## Calculated formation energy and mean nearest-neighbour distance of crystals of four elements

I calculated the formation energy and mean nearest-neighbour distance of 20 crystals of four elements with PBEsol in GPAW 26.7.0 and list the results in the table below. Unlike the other columns, the mean atomic mass requires no calculation and is derived from the formula alone.

\begin{tabular}{lrrrr}
\hline
crystal & structure & formation energy (eV/atom) & mean nearest-neighbour distance (Å) & mean atomic mass (u) \\
\hline
Sr2HfTiO6 & P4mm & -3.295 & 2.0841 & 49.8 \\
KBa2Nb3O9 & P-3m1 & -2.875 & 2.1822 & 49.1 \\
Mg2ZrGeO6 & Pmm2 & -2.390 & 1.9022 & 30.8 \\
ScAl2Ag3O6 & C2/m & -2.082 & 1.9813 & 43.2 \\
Cs2SiCl5F & I4mm & -1.909 & 2.4049 & 54.5 \\
MgZn3Cd4O8 & P1 & -1.365 & 2.0211 & 49.9 \\
TiPbTeO2 & P4/mmm & -1.294 & 2.3422 & 82.9 \\
SrBiNO2 & I4/mcm & -1.018 & 2.2324 & 68.5 \\
Ta3Nb4VC4 & P3m1 & -0.569 & 2.1555 & 84.5 \\
Ta2NbSi2Ge4 & C222 & -0.436 & 2.6041 & 89.1 \\
Co2Ni2SiGe & Pm & -0.424 & 2.3098 & 56.0 \\
TaVWC2 & R3m & -0.401 & 2.1068 & 88.0 \\
InAuPdGe & P3m1 & -0.270 & 2.6327 & 122.7 \\
Cu6BiPS8 & F-43m & -0.225 & 2.2434 & 54.9 \\
GaAgTeSe & Pm & -0.191 & 2.6604 & 96.0 \\
Mg4Ag4Bi3Sb & P-43m & -0.180 & 2.8319 & 106.4 \\
AlIn5Sb4As2 & Cm & -0.120 & 2.6596 & 103.2 \\
CoAuSi2As2 & R3m & -0.010 & 2.4273 & 77.0 \\
BiAs3Te4Se2 & Imm2 & 0.036 & 2.8737 & 110.2 \\
In4SbAsN2 & P3m1 & 0.200 & 2.3340 & 85.5 \\
\hline
\end{tabular}

- In terms of formation energy, In4SbAsN2 (0.200 eV/atom) and Sr2HfTiO6 (−3.295 eV/atom) mark the two ends of the set.
- A higher formation energy mostly goes along with a higher mean atomic mass in this set.
- Compare In4SbAsN2 and InAuPdGe. The formation energy of In4SbAsN2 is higher (0.200 eV/atom against −0.270 eV/atom), but its mean atomic mass is lower (85.5 u against 122.7 u), contrary to the tendency.

The calculations say nothing about whether each of these crystals can be produced, and some have so far only been described on paper.